Computed band gaps of crystals that contain nitrogen

We calculated the band gaps of 11 crystals that contain nitrogen with LDA, using GPAW, and collected the results in the table below. Before these calculations, all structures were relaxed with PBE. The mean atomic mass is not a calculated result. It follows directly from the formula.

| crystal | mean atomic mass (u) | band gap (eV) |
|---|---|---|
| Si4SN4O (Cm) | 21.64 | 4.460 |
| Al4GaInN6 (Pm) | 31.38 | 2.050 |
| Ge3N4 (P6_3/m) | 39.13 | 1.838 |
| InAlN2 (R-3m) | 42.45 | 1.627 |
| Zr5SnN8 (R-3m) | 49.06 | 1.116 |
| Ga2InN3 (Immm) | 49.38 | 0.159 |
| AlGa3In4PN7 (Pm) | 51.53 | 0.000 |
| AlIn3N4 (Pmc2_1) | 53.43 | 0.298 |
| Zr4AlN3 (P6_3/mmc) | 54.24 | 0.000 |
| WMoN2 (Pmm2) | 76.95 | 0.000 |
| HfW2N3 (P-3m1) | 98.03 | 0.000 |

The band gap and the mean atomic mass mostly move in opposite directions here. A crystal with a larger band gap usually has a lower mean atomic mass. One exception is AlIn3N4 compared with Ga2InN3: AlIn3N4 has the larger band gap of the two (0.298 eV against 0.159 eV), yet its mean atomic mass is higher (53.43 u against 49.38 u).